Films with (110) faces that contain magnesium: work function, surface energy and mean nearest-neighbour distance

For 8 films with (110) faces that contain magnesium, the work function, surface energy and mean nearest-neighbour distance below were calculated with PBE in VASP.

| crystal | crystal structure | film | work function (eV) | surface energy (J/m²) | mean nearest-neighbour distance (Å) |
|---|---|---|---|---|---|
| CaLiMg2(110) | P4/mmm | 10.2 Å | 3.13 | 0.6 | 3.101 |
| Li3Mg2(110) | C2/m | 9.1 Å | 3.24 | 0.7 | 2.916 |
| LaMgAlAu(110) | F-43m | 10.2 Å | 3.43 | 0.8 | 2.938 |
| MgPb(110) | P4/mmm | 10.4 Å | 3.86 | 0.4 | 3.235 |
| MgPd(110) | CsCl type | 4.5 Å | 3.90 | 1.1 | 2.708 |
| MgNiBi(110) | half-Heusler | 11.1 Å | 4.12 | 0.8 | 2.649 |
| MgCuSn(110) | half-Heusler | 11.0 Å | 4.20 | 0.8 | 2.671 |
| MgAlAg2(110) | Heusler | 9.2 Å | 4.31 | 0.8 | 2.808 |

Where the mean nearest-neighbour distance is larger, the surface energy tends to be lower. The tendency does not hold for MgPd(110) against MgNiBi(110). With a mean nearest-neighbour distance of 2.708 Å against 2.649 Å, MgPd(110) still has a surface energy of 1.1 J/m², which is higher than the 0.8 J/m² of MgNiBi(110).